Formation energy, maximum atomic spin moment and volume per atom of crystals that contain palladium

Below are calculated formation energy, maximum atomic spin moment and volume per atom for 12 crystals that contain palladium. Method: PBE+U, program: VASP. The mean atomic mass is simply taken from each formula and isn't part of the calculated results.

| crystal | mean atomic mass (u) | formation energy (eV/atom) | max. spin moment of an atom (μB) | volume per atom (Å³) |
|---|---|---|---|---|
| NaFePdF6 (P4_2nm) | 33.25 | -2.35 | 4.4 | 13.7 |
| CrPdAsO4 (C2/c) | 42.48 | -1.42 | 3.7 | 17.0 |
| Rb2CrPd3O6 (R-3m) | 53.18 | -1.47 | 2.9 | 17.7 |
| Ba3MnPdO6 (R-3c) | 60.85 | -2.37 | 4.6 | 15.9 |
| BaGd2PdO5 (P4/mbm) | 70.92 | -3.02 | 6.8 | 14.6 |
| Gd2Al4Ga8Pd (P4/nbm) | 72.44 | -0.37 | 6.9 | 19.2 |
| Gd5Ni6Pd3As7 (P-6) | 94.39 | -0.81 | 6.9 | 17.5 |
| EuPd2Si (Pnma) | 98.22 | -0.75 | 6.7 | 19.1 |
| Gd3Pd4As2P2 (Pmmm) | 100.84 | -1.03 | 6.9 | 19.2 |
| Gd3Pd4As4 (Pmmm) | 108.83 | -0.96 | 6.9 | 20.1 |
| GdGaPd2 (Pnma) | 109.95 | -0.85 | 6.9 | 19.0 |
| GdLu4In4Pd2 (Pbam) | 139.02 | -0.69 | 7.0 | 23.8 |

The largest maximum atomic spin moment belongs to GdLu4In4Pd2 (7.0 μB), the smallest to Rb2CrPd3O6 (2.9 μB). Maximum atomic spin moment and mean atomic mass tend to move together here. The crystals with a larger maximum atomic spin moment mostly show a higher mean atomic mass.

This does not hold for NaFePdF6 and Rb2CrPd3O6, though: the maximum atomic spin moment of NaFePdF6 is larger (4.4 μB compared with 2.9 μB), yet its mean atomic mass is lower than that of Rb2CrPd3O6 (33.25 u compared with 53.18 u). A further exception: Gd2Al4Ga8Pd has a larger maximum atomic spin moment than EuPd2Si (6.9 μB and 6.7 μB), and still its mean atomic mass of 72.44 u is lower than the 98.22 u of EuPd2Si. The maximum atomic spin moment hardly differs between Gd5Ni6Pd3As7 (6.9 μB) and GdLu4In4Pd2 (7.0 μB), yet the mean atomic mass does: 94.39 u against 139.02 u. 7 of the crystals contain gadolinium. Their maximum atomic spin moment averages 6.9 μB, while the others come to 4.5 μB.